### Calculated maximum atomic spin moments of crystals of space group C2 that contain oxygen

The table lists the maximum atomic spin moments of 16 crystals of space group C2 that contain oxygen, calculated with r2SCAN in VASP. All structures were relaxed with PBE+U before these calculations. The mean atomic mass is not a calculated result but follows from the formula.

| crystal | max. spin moment of an atom (μB) | mean atomic mass (u) |
|---|---|---|
| CaMn5O8 | 4.45 | 32 |
| Li5Mn7O12 | 4.44 | 25 |
| V4MnCoO12 | 4.43 | 28 |
| Li4Mn2Ag2O7 | 3.80 | 31 |
| LiMnAs2O7 | 3.73 | 29 |
| Na5Cr5Fe2O12 | 3.61 | 28 |
| Mn4O3F9 | 3.56 | 27 |
| LaCo3B4O12 | 3.11 | 28 |
| Co2Si4Pb3O14 | 2.93 | 47 |
| V2CrCuO6 | 2.87 | 31 |
| Ba3MnCr2O9 | 2.84 | 48 |
| Li5CrGe2O8 | 2.82 | 22 |
| Cr2Cd3Si4O14 | 2.79 | 34 |
| Ca2Co2CuO5 | 2.63 | 34 |
| NaVAs2O7 | 1.84 | 31 |
| Na3LiV4O12 | 0.00 | 24 |

At 4.45 μB, the maximum atomic spin moment of CaMn5O8 is the largest in the set. That of Na3LiV4O12, 0.00 μB, is the smallest. Within this set, the maximum atomic spin moment does not follow the mean atomic mass in any clear way. Crystals that contain sodium, 3 in number, average a maximum atomic spin moment of 1.82 μB. The rest average 3.42 μB.